Crystals of space group C2/m that contain carbon: volume per atom, maximum zone-centre phonon frequency without LO shift and Young's modulus

Listed below are 11 crystals of space group C2/m that contain carbon. For each, the volume per atom, maximum zone-centre phonon frequency without LO shift and Young's modulus were calculated with PET-OMAD-S, using UPET.

\begin{tabular}{lrrr}
\hline
crystal & volume per atom (Å³) & max. phonon at Γ, no LO shift (cm⁻¹) & Young's modulus (GPa) \\
\hline
Ti6CN5 & 9.37 & 697.76 & 443.20 \\
TiTa2VC4 & 10.15 & 709.64 & 416.32 \\
TaV2MoC4 & 9.69 & 721.85 & 404.69 \\
Zr3Ti2VC6 & 11.06 & 697.62 & 400.96 \\
ZrTa3C4 & 11.30 & 688.01 & 396.18 \\
Ta4NbC5 & 10.96 & 671.40 & 393.46 \\
Ta4WC5 & 10.81 & 689.12 & 388.90 \\
Ta6SiC5 & 11.87 & 676.01 & 376.57 \\
Zr2Nb4C3 & 14.70 & 634.35 & 153.03 \\
Ge7C & 19.70 & 554.18 & 117.65 \\
MgPbC2N4 & 13.65 & 2008.77 & 60.01 \\
\hline
\end{tabular}

The Young's modulus ranges from 60.01 GPa for MgPbC2N4 to 443.20 GPa for Ti6CN5. As a rule, a larger volume per atom comes with a lower Young's modulus. The trend is clear but not strict.

Against the trend, the Young's modulus of Zr3Ti2VC6 is higher than that of Ta4WC5, at 400.96 GPa against 388.90 GPa. This holds although the volume per atom of Zr3Ti2VC6 is larger, at 11.06 Å³ against 10.81 Å³. A mean Young's modulus of 396.02 GPa holds for the 6 crystals that contain tantalum. The remaining crystals give a mean of 234.97 GPa.